Films with (010) faces: density of states near the Fermi level and work function

In VASP, with PBEsol, the density of states near the Fermi level and work function were calculated for 7 films with (010) faces, and the table reports the results. Relaxation of the crystal structures had been done beforehand with PBE.

| crystal | crystal structure | film | DOS within 0.2 eV of the Fermi level (states/eV per atom) | work function (eV) |
|---|---|---|---|---|
| PdSe2(010) | Pa-3 | 12.5 Å | 0.46 | 5.01 |
| ZrHfH4(010) | C2/m | 7.0 Å | 0.36 | 3.00 |
| NiPdSiGe(010) | Pmc2_1 | 12.1 Å | 0.43 | 4.37 |
| ZrTiGe2(010) | Amm2 | 5.8 Å | 0.90 | 3.86 |
| WP2(010) | Cmc2_1 | 22.4 Å | 0.30 | 4.97 |
| FeNi(010) | P4/mmm | 7.2 Å | 1.28 | 4.61 |
| ZrHfNiP(010) | P2_1/m | 3.6 Å | 1.17 | 3.64 |

At 5.01 eV, the work function of PdSe2(010) is the largest in the set. That of ZrHfH4(010), 3.00 eV, is the smallest. No clear link between the work function and the density of states near the Fermi level appears among these crystals.